The table collects CHGNet 0.3.0 results from the chgnet package for the mean nearest-neighbour distance, maximum zone-centre phonon frequency without LO shift and minimum optical phonon frequency of 15 crystals that contain bismuth.

```
crystal,structure,mean nearest-neighbour distance (Å),"max. phonon at Γ, no LO shift (cm⁻¹)",min. optical phonon at Γ (cm⁻¹)
Li2NbBiO6,R3,1.988,733.2,138.36
ScFe2BiO6,R3,2.048,573.8,83.08
LaPtBi,half-Heusler,3.017,90.2,81.20
YPtBi,half-Heusler,2.929,106.5,72.86
FeRuBi2O6,R3,2.112,647.5,66.78
LiNbFeBiO6,Pm,1.946,723.5,55.88
Bi2SO2,I4/mmm,2.510,405.6,-80.33
LaAl2BiO6,I-42m,2.039,702.0,-104.02
AlCoBi2O6,P4/mmm,2.060,563.0,-189.01
Ba2BiSbO6,P4/mmm,2.296,543.9,-193.99
KZr2BiO6,P4/mmm,2.244,715.1,-200.47
TaV2BiO10,Pm,1.843,939.0,-208.32
SrFeSnBiO6,F-43m,2.190,678.3,-219.99
LuAlBi2O6,P4/mmm,2.093,814.9,-272.16
Ba2NbBiO6,P4/mmm,2.281,694.8,-311.80
```

In most cases, the crystal with the higher maximum zone-centre phonon frequency without LO shift has the smaller mean nearest-neighbour distance. KZr2BiO6 departs from this trend: its maximum zone-centre phonon frequency without LO shift is higher than that of ScFe2BiO6 (715.1 cm⁻¹ against 573.8 cm⁻¹), yet its mean nearest-neighbour distance is larger (2.244 Å against 2.048 Å). Ba2NbBiO6 also departs from the trend. It has the higher maximum zone-centre phonon frequency without LO shift (694.8 cm⁻¹ against 563.0 cm⁻¹ for AlCoBi2O6), yet its mean nearest-neighbour distance is larger (2.281 Å against 2.060 Å). We mark imaginary frequencies with a minus sign in the phonon table. Their presence shows that this form of the structure is not stable. Whether each of these crystals can actually be made lies outside what these calculations show, and some exist only on paper.